Point defects in crystals that contain caesium, with calculated maximum atomic spin moment and gap between filled and empty levels

For 19 point defects in crystals that contain caesium, the maximum atomic spin moment and gap between filled and empty levels given here were computed at the PBE level using Quantum ESPRESSO.

```
crystal	crystal structure	defect	max. spin moment of an atom (μB)	gap between filled and empty levels (eV)
CsBr	I4/mmm	Br interstitial, −1.5% biaxial strain in the (001) plane, cell of 33 atoms	0.401	0.080
Cs2TiGe3O9	P6_3/m	Ge vacancy, cell of 29 atoms	0.824	0.000
CsK3Cl4	Pm-3m	Cl vacancy (next to 6 K), cell of 31 atoms	0.015	0.159
CsPb2Br5	I4/mcm	Ba-doped, cell of 32 atoms	0.072	0.000
Cs6ZnCdBr10	I-42m	Cs interstitial, cell of 37 atoms	0.183	0.341
Cs2CrAgCl6	P-3m1	Cl vacancy, cell of 29 atoms	3.307	0.473
CsRbClF	P4mm	Cl vacancy, cell of 31 atoms	0.015	0.089
CsRbGeF6	F-43m	Cs vacancy, cell of 35 atoms	0.044	0.000
CsRbCl2O6	R3m	Te-doped, cell of 30 atoms	0.206	0.641
Cs2InAgCl6	Fm-3m	16.7% Se	0.449	0.000
Cs3RbCl4	Cmmm	Cl interstitial, cell of 33 atoms	0.415	0.676
Cs2SrV4O12	P4/mmm	8.33% F	0.264	0.000
Cs4SnS4	P-43m	N-doped, cell of 36 atoms	0.675	0.000
CsLiTeO4	I-4	V-doped, cell of 28 atoms	0.216	0.095
CsCaYTe3	Cmcm	Bi-doped, cell of 36 atoms	0.311	0.163
CsI	CsCl type	Cu interstitial, cell of 33 atoms	0.230	0.272
Cs2MnNiI6	P-3m1	Cs vacancy, cell of 29 atoms	4.218	0.000
CsCdF3	R-3m	14.3% Au, +3% biaxial strain in the (111) plane	0.532	0.646
Cs2BiSbO4	C2	6.25% N	0.330	0.462
```

No clear relation between the gap between filled and empty levels and the maximum atomic spin moment is apparent in this table.